The table below lists the minimum direct gap and volume per atom of 7 crystals that contain aluminium, calculated with MS-PBEl in VASP. Only the mean atomic mass stands apart from the calculated values, because it is determined by the formula.

\begin{tabular}{lrrrr}
\hline
crystal & structure & minimum direct gap (eV) & mean atomic mass (u) & volume per atom (Å³) \\
\hline
Al2O3 & R-3c & 6.63 & 20.39 & 8.66 \\
Li3AlGa2O6 & P-31m & 5.02 & 23.60 & 8.95 \\
AlAgO2 & P6\_3/mmc & 2.82 & 41.71 & 11.21 \\
CaAlAsO & P6\_3mc & 2.82 & 39.50 & 19.20 \\
AlGa2Cu3O6 & C2/m & 1.31 & 37.76 & 10.84 \\
AlGa2Ag3O6 & C2/m & 1.13 & 48.84 & 11.91 \\
Al4Sb3As & Amm2 & 0.86 & 68.52 & 28.31 \\
\hline
\end{tabular}

The table suggests that the volume per atom generally follows the mean atomic mass: crystals whose mean atomic mass is higher mostly have a volume per atom that is larger too. The tendency does not hold for AlAgO2 and CaAlAsO. With a higher mean atomic mass (41.71 u against 39.50 u), AlAgO2 still has a smaller volume per atom (11.21 Å³ against 19.20 Å³).